We ran PBEsol calculations in Quantum ESPRESSO 7.5 for 12 films that contain indium. The table shows the resulting work function, band gap and surface energy.

```
crystal         crystal structure    film  work function (eV)  band gap (eV)  surface energy (J/m²)
In2Cd(001)                   C2/m   7.6 Å                4.11            0.0                  0.438
InNi2Sb(100)               Pmn2_1   7.6 Å                4.54            0.0                  1.242
ScInN2(11-20)                R-3m   8.1 Å                4.19            0.0                  2.267
ScIn3(111)             Cu3Au type  10.3 Å                4.15            0.0                  0.731
Y2Sc2InN5(100)               C2/m  19.1 Å                3.35            0.0                  3.059
In2Pt3(0001)             P6_3/mmc   6.9 Å                4.82            0.0                  1.144
In2Ag(101)                 I4/mcm   4.3 Å                4.22            0.0                  0.712
Sc2GaInN4(110)             P4/mmm   6.7 Å                4.16            0.0                  1.037
In2CuAu(10-10)              P-3m1  14.6 Å                3.98            0.0                  0.826
InPtSn(010)                  Pmmn   9.1 Å                4.55            0.0                  0.924
In3Ni2(10-10)               P-3m1   3.8 Å                4.28            0.0                  1.411
Sc2In(11-20)             P6_3/mmc   7.5 Å                3.89            0.0                  1.283
```

Of all crystals here, Y2Sc2InN5(100) has the highest surface energy (3.059 J/m²) and In2Cd(001) the lowest surface energy (0.438 J/m²). Knowing the work function of a crystal here does not tell much about its surface energy.